## Data on crystals of space group R3m: density and formation energy

Below are the density and formation energy of 13 crystals of space group R3m. All values come from PBEsol calculations run in SIESTA 5.4.2.

```
crystal	density (g/cm³)	formation energy (eV/atom)
ZnHg7Te5Se3	7.5	-0.19
Li4Au2SiSn	7.7	-0.51
Zn4Te3Se	5.5	-0.34
Zn3CdSe4	5.3	-0.57
GeTe	6.2	-0.12
Si6Ge2PbC5	4.8	0.40
Zn4CdSe5	5.5	-0.55
Zn4CdSeS4	4.5	-0.72
ZnSnO2	6.2	-1.23
Li4Au2GePb	8.8	-0.44
GaIn3N4	6.6	-0.25
ZrTaSiC	8.8	-0.64
Zn4CdTe5	5.8	-0.25
```

Splitting the table gives a mean density of 5.3 g/cm³ for the 4 crystals that contain cadmium and 6.9 g/cm³ for all others. Within this table, the density does not follow the formation energy in any clear way.